This table gives the net spin moment per atom and lattice parameter a of 7 crystals of space group R-3 that contain iridium. The values come from PBE calculations run in VASP 6.6.1.

| crystal | net moment per atom (μB) | a (Å) |
|---|---|---|
| Y3FeIr5 | 0.000 | 7.776 |
| Ba2LaIrO6 | 0.200 | 6.130 |
| Sr2LaIrO6 | 0.200 | 6.085 |
| Ca2LaIrO6 | 0.200 | 5.968 |
| LiIrF6 | 0.250 | 5.263 |
| Li2IrWO6 | 0.099 | 5.157 |
| Li2IrMoO6 | 0.099 | 5.149 |

The lattice parameter a ranges from 5.149 Å for Li2IrMoO6 to 7.776 Å for Y3FeIr5. The lattice parameter a varies without a clear pattern when the crystals are compared by net spin moment per atom. Consider the series Ca2LaIrO6 5.968 Å, Sr2LaIrO6 6.085 Å, Ba2LaIrO6 6.130 Å. One element moves down its group, and the lattice parameter a rises at every step. Split the table by whether the crystals contain lithium. The 3 that do have a mean lattice parameter a of 5.190 Å. The others average 6.490 Å.